### Calculated change in volume per atom and distance to the site's neighbours in point defects in crystals that contain iridium

Calculated change in volume per atom and distance to the site's neighbours are given here for 10 point defects in crystals that contain iridium. The method is PBEsol, and the program is VASP.

<table>
<tr><th>crystal</th><th>crystal structure</th><th>defect</th><th>change in volume (%)</th><th>mean distance to neighbours (Å)</th></tr>
<tr><td>Ir</td><td>fcc</td><td>3.7% Co</td><td>−0.887</td><td>2.6860</td></tr>
<tr><td>HfIr3</td><td>Cu3Au type</td><td>Mn-doped, cell of 32 atoms</td><td>−1.336</td><td>2.6789</td></tr>
<tr><td>ScIr2</td><td>cubic Laves</td><td>Nb-doped, cell of 24 atoms</td><td>−0.464</td><td>3.0391</td></tr>
<tr><td>Nb3Ir</td><td>Pm-3n</td><td>Au-doped, cell of 32 atoms</td><td>0.429</td><td>2.8966</td></tr>
<tr><td>Al2CoIr</td><td>P4/mmm</td><td>12.5% Au</td><td>2.199</td><td>2.5829</td></tr>
<tr><td>BaIr2P2</td><td>I4/mmm</td><td>25% As</td><td>2.018</td><td>2.4963</td></tr>
<tr><td>ZnIr2B2</td><td>I4/mmm</td><td>Al-doped, cell of 25 atoms</td><td>0.301</td><td>2.7389</td></tr>
<tr><td>SrIrP</td><td>P2_13</td><td>25% As</td><td>2.439</td><td>2.3977</td></tr>
<tr><td>LaIr3B2</td><td>P6/mmm</td><td>25% Ba</td><td>0.226</td><td>3.1981</td></tr>
<tr><td>AlIr2Si2</td><td>P-3m1</td><td>16.7% Cu</td><td>0.844</td><td>2.6125</td></tr>
</table>

A larger distance to the site's neighbours mostly goes with a smaller change in volume per atom. This is a tendency, not a strict rule. Compare Au-doped Nb3Ir with Mn-doped HfIr3. The distance to the site's neighbours of Au-doped Nb3Ir is larger: 2.8966 Å against 2.6789 Å. The change in volume per atom of Au-doped Nb3Ir is larger: 0.429 % against −1.336 %. At 2.439 %, SrIrP with 25% As has the largest change in volume per atom in the table. At the other end stands Mn-doped HfIr3, with −1.336 %.